# Notes on density, volume per atom and formation energy in crystals of space group Imm2

Table of density, volume per atom and formation energy, calculated with PBEsol in GPAW 26.7.0, covering 12 crystals of space group Imm2. Unlike the other columns, the mean atomic mass follows from the formula alone.

```
crystal      density (g/cm³)  volume per atom (Å³)  formation energy (eV/atom)  mean atomic mass (u)
ZrHfSi2O8               6.11                  10.3                       -2.95                 37.82
Ti3SiO4                 4.79                  10.2                       -2.18                 29.46
SiGeSn2O8               6.19                  10.4                       -1.92                 38.84
TiNbVN3                 6.82                   9.5                       -1.41                 38.96
Hf2TiTaNbC5            10.87                  11.3                       -0.86                 73.88
Al2GaSbAs2              4.41                  24.8                       -0.29                 65.88
AlIn2As2P               4.80                  25.2                       -0.29                 72.91
ZnHg2Te2Se              7.33                  30.2                       -0.27                133.46
NbWC2                  11.62                  10.7                       -0.23                 75.19
GaIn2SbAs2              5.59                  28.3                       -0.18                 95.16
GeSn                    5.56                  28.6                        0.05                 95.67
Si4GeSn                 3.71                  22.7                        0.09                 50.61
```

In crystals whose mean atomic mass is higher, the formation energy is mostly higher. Against the trend, ZnHg2Te2Se has a formation energy of -0.27 eV/atom, lower than the 0.09 eV/atom of Si4GeSn, even though its mean atomic mass of 133.46 u is higher than the 50.61 u of Si4GeSn.